**Table of crystals that contain selenium with their band gaps**

I calculated the band gaps for 7 crystals that contain selenium with PBE+D3, using SIESTA 5.4.2, and put the results in the table below. The structures themselves come from an earlier relaxation with PBE, not with the method used here. The mean atomic mass doesn't come out of the calculations at all. It is fixed by the formula.

```
crystal        structure  mean atomic mass (u)  band gap (eV)
AlGaIn2Se6            Cm                 80.02            0.5
Cd3TeSeS            Imm2                 95.98            0.6
Zn2Cd3TeSe4           Cm                 91.15            0.7
Zn6Cd2Te2SeS5       Cmm2                 69.47            1.0
Zn4CdSe4S           Imm2                 72.19            1.3
Mg3B2Se6            Pnnm                 51.67            1.4
NaLaSeO              R3m                 64.22            2.1
```

Of all the crystals listed, NaLaSeO has the largest band gap and AlGaIn2Se6 the smallest band gap: 2.1 eV and 0.5 eV, respectively. The band gap and the mean atomic mass tend to move in opposite directions here. Where the band gap is larger, the mean atomic mass is usually lower. A case that breaks the pattern is Cd3TeSeS. Its band gap is larger than that of AlGaIn2Se6 (0.6 eV vs. 0.5 eV), and still its mean atomic mass is higher, 95.98 u against 80.02 u for AlGaIn2Se6. Split the table by whether the crystals contain tellurium: the 3 that do average 0.8 eV in band gap, the others 1.3 eV.